## Crystals of two elements: mean nearest-neighbour distance and formation energy

This brief collects calculated values of mean nearest-neighbour distance and formation energy for 15 crystals of two elements. All calculations were done with SevenNet-l3i5 in SevenNet.

| crystal | structure | mean nearest-neighbour distance (Å) | formation energy (eV/atom) |
|---|---|---|---|
| TiMn2 | P6_3/mmc | 2.4728 | −0.346 |
| SiC | Pmm2 | 1.8376 | 0.491 |
| Hf3O | P6_322 | 2.2722 | −1.372 |
| Mn2As | P4/nmm | 2.4474 | −0.215 |
| ScZn | CsCl type | 2.9010 | −0.389 |
| Si5Sn | Cmc2_1 | 2.4034 | 0.236 |
| InH3 | ReO3 type | 1.9116 | 0.340 |
| Ta2O5 | Pbam | 1.8722 | −2.774 |
| FeNi | CsCl type | 2.4471 | −0.051 |
| TiPt3 | Cu3Au type | 2.7940 | −0.871 |
| TiZn2 | P6_3/mmc | 2.6355 | −0.220 |
| Mg3Zn | P6_3/mmc | 2.9943 | −0.033 |
| HfV2 | cubic Laves | 2.7352 | 0.026 |
| NbW | Cmme | 2.7552 | −0.083 |
| NiSb2 | Pnnm | 2.5620 | −0.213 |

The mean nearest-neighbour distance is largest for Mg3Zn and smallest for SiC, with values of 2.9943 Å and 1.8376 Å. The mean nearest-neighbour distance does not follow the formation energy in any clear way across this set.